## Computed minimum optical phonon frequency, formation energy and maximum zone-centre phonon frequency without LO shift for crystals of space group I-42d

The table lists the minimum optical phonon frequency, formation energy and maximum zone-centre phonon frequency without LO shift of 9 crystals of space group I-42d, calculated with r2SCAN in the unnamed code.

| crystal | min. optical phonon at Γ (cm⁻¹) | formation energy (eV/atom) | max. phonon at Γ, no LO shift (cm⁻¹) |
|---|---|---|---|
| Cd2TeSe | 38.5 | -0.6578 | 178.22 |
| GaAuTe2 | 19.6 | -0.2670 | 198.62 |
| AlAgSe2 | 27.7 | -0.7422 | 360.25 |
| AlCuTe2 | 61.2 | -0.4268 | 319.30 |
| Zn2TeSe | 63.9 | -0.6915 | 208.68 |
| Si2PbN4 | 111.7 | -0.3963 | 926.59 |
| InCuSe2 | 57.6 | -0.5582 | 210.52 |
| GePbP2 | 47.8 | 0.0698 | 376.05 |
| Hg2TeSe | 14.1 | -0.2221 | 161.87 |

- No clear trend links the minimum optical phonon frequency to the formation energy here.
- Averaged over the 5 crystals that contain selenium, the formation energy is -0.5744 eV/atom. The remaining crystals average -0.2551 eV/atom.
- The values of formation energy span from 0.0698 eV/atom for GePbP2 down to -0.7422 eV/atom for AlAgSe2.